We worked through 15 films with (100) faces that contain oxygen in VASP, computing the net spin moment per atom and ionisation energy of each with PBE, and the results went into the table below.

```
crystal         crystal structure    film  net moment per atom (μB)  ionisation energy (eV)
MgCu2O3(100)                 Pmmn   8.1 Å                      0.00                    4.61
TiVO4(100)                 Pmn2_1   7.3 Å                      0.10                    4.25
Sr2NiWO6(100)                I4/m   5.6 Å                      0.20                    4.21
Sr2NiMoO6(100)               I4/m  11.1 Å                      0.20                    4.96
YTiO3(100)                   Pnma   5.7 Å                      0.20                    3.32
LiNiO2(100)                  C2/m   4.8 Å                      0.25                    6.63
NbVO4(100)                   Imm2   4.0 Å                      0.33                    4.22
YCrO3(100)                   Pnma   8.4 Å                      0.60                    4.06
CaMnO3(100)                  Pnma   5.4 Å                      0.60                    5.19
BaFe2P2O8(100)                P-1   8.1 Å                      0.62                    4.59
NbMnO4(100)                 I-4m2   7.9 Å                      0.67                    5.74
PrClO(100)                 P4/nmm   4.0 Å                      0.67                    4.36
VMnO4(100)                 Pmn2_1   8.6 Å                      0.67                    5.71
LiMnAsO4(100)                 I-4   7.5 Å                      0.71                    6.02
MgCoO2(100)                Pmn2_1   6.6 Å                      0.75                    3.95
```

Put side by side, ionisation energy and net spin moment per atom showed no clear relation for these crystals. MgCoO2(100) stood out with the largest net spin moment per atom of the set, 0.75 μB, and MgCu2O3(100) with the smallest net spin moment per atom, 0.00 μB. The ionisation energy alone did not settle the net spin moment per atom. MgCu2O3(100) at 4.61 eV and BaFe2P2O8(100) at 4.59 eV were close in ionisation energy, yet their net spin moments per atom were 0.00 μB and 0.62 μB.